Films with (11-20) faces and their calculated mean nearest-neighbour distance and surface energy

The following table contains mean nearest-neighbour distance and surface energy for 13 films with (11-20) faces. The values were calculated with MACE 0.3.16 at the MACE-MPA-0 level.

```
crystal            crystal structure    film  mean nearest-neighbour distance (Å)  surface energy (J/m²)
AlBN2(11-20)                     R3m   4.3 Å                                 1.57                    1.3
Na4HgP2(11-20)                  R-3m   7.5 Å                                 2.65                    0.4
ZnCdO2(11-20)                   P3m1   6.9 Å                                 2.00                    0.6
In3Pd2(11-20)                  P-3m1   9.1 Å                                 2.75                    0.7
NiAuSn2(11-20)                 P-3m1  12.5 Å                                 2.63                    0.8
TaN(11-20)                   WC type   8.9 Å                                 2.13                    2.7
MgCdTe2(11-20)                   R3m   9.3 Å                                 2.79                    0.2
CuAu(11-20)                  WC type   4.3 Å                                 2.57                    0.9
Zr2CN(11-20)                    R-3m   9.8 Å                                 2.21                    2.8
CoRh(11-20)                  WC type   8.0 Å                                 2.48                    2.3
TlBiSe2(11-20)                  R-3m   6.5 Å                                 3.00                    0.4
AlIn2Sb2As(11-20)               P3m1   6.6 Å                                 2.64                    0.4
ZrHfC2(11-20)                  P-6m2  10.0 Å                                 2.25                    3.0
```

Where the surface energy is higher, the mean nearest-neighbour distance is, as a rule, smaller. An exception is formed by CoRh(11-20) and ZnCdO2(11-20): the surface energy of CoRh(11-20) (2.3 J/m²) is higher than that of ZnCdO2(11-20) (0.6 J/m²), yet its mean nearest-neighbour distance (2.48 Å) is larger than that of ZnCdO2(11-20) (2.00 Å). The tendency is likewise not followed by ZrHfC2(11-20) and AlBN2(11-20). The higher surface energy is found for ZrHfC2(11-20) (3.0 J/m², compared with 1.3 J/m² for AlBN2(11-20)), while the mean nearest-neighbour distance of ZrHfC2(11-20), 2.25 Å, is larger than that of AlBN2(11-20), 1.57 Å. The largest mean nearest-neighbour distance in the table is found for TlBiSe2(11-20) (3.00 Å), the smallest for AlBN2(11-20) (1.57 Å).